## Table of work function and mean nearest-neighbour distance, films with (110) faces that contain nitrogen

The table below lists work function and mean nearest-neighbour distance for 16 films with (110) faces that contain nitrogen, calculated with PBEsol in VASP 6.6.1.

| crystal | crystal structure | film | work function (eV) | mean nearest-neighbour distance (Å) |
|---|---|---|---|---|
| ZrHf2CN2(110) | I4mm | 6.8 Å | 2.695 | 2.211 |
| Ti4CN3(110) | P4/mmm | 4.2 Å | 2.930 | 2.044 |
| B4As3N(110) | – | 14 Å, N at the surface | 4.736 | 1.889 |
| Ti2VC2N(110) | I4mm | 8.4 Å | 3.721 | 2.023 |
| GaN(110) | – | 8 Å, Ga at the surface | 4.749 | 2.034 |
| TiNbCN(110) | P4/mmm | 8.7 Å | 3.399 | 2.076 |
| HfTi2N2O(110) | I4mm | 8.7 Å | 2.371 | 2.086 |
| YScN2(110) | P4/mmm | 9.4 Å | 3.180 | 2.232 |
| ZrTiCN(110) | P4/mmm | 9.0 Å | 3.203 | 2.137 |
| Ti2NbN3(110) | I4/mmm | 8.6 Å | 2.993 | 2.065 |
| SrCaN(110) | P2/m | 12.6 Å | 2.235 | 2.399 |
| ZrTiN2(110) | P4/mmm | 6.6 Å | 2.511 | 2.135 |
| Ta2N(110) | I4_1/amd | 6.2 Å | 3.746 | 2.035 |
| Nb2VCN2(110) | I4/mmm | 4.3 Å | 3.416 | 2.098 |
| GdN(110) | rock salt | 5.2 Å | 2.572 | 2.373 |
| TiCrN2(110) | P4/mmm | 8.3 Å | 3.410 | 2.015 |

Of all entries, SrCaN(110) has the largest mean nearest-neighbour distance, at 2.399 Å. B4As3N(110) has the smallest, at 1.889 Å. Sorting by work function roughly reverses the order by mean nearest-neighbour distance, with a larger work function usually meaning a smaller mean nearest-neighbour distance. YScN2(110) and HfTi2N2O(110) do not fit the tendency. The work function of YScN2(110) is larger (3.180 eV against 2.371 eV), while its mean nearest-neighbour distance is larger (2.232 Å against 2.086 Å).